For 9 crystals of three elements, the net spin moment per atom and band gap were calculated with PBEsol+U using VASP, and the results are collected in the table below. Structural relaxation was carried out separately, using r2SCAN, before the properties were calculated.

| crystal | net moment per atom (μB) | band gap (eV) |
|---|---|---|
| RbCr5S8 (C2/m) | 1.1 | 0.7 |
| La2MoO2 (I4/mmm) | 1.0 | 0.0 |
| TiCoO3 (R-3) | 0.6 | 2.6 |
| CrAg2O2 (P-3m1) | 0.6 | 0.0 |
| TiCoF6 (P4/mmm) | 0.4 | 0.0 |
| NiWO4 (P2/c) | 0.3 | 2.5 |
| MgNi2O4 (spinel) | 0.3 | 0.0 |
| CrWO6 (P4/mmm) | 0.0 | 0.0 |
| MnCO3 (R-3c) | 0.0 | 3.9 |

There is no obvious connection between the net spin moment per atom and the band gap of these crystals.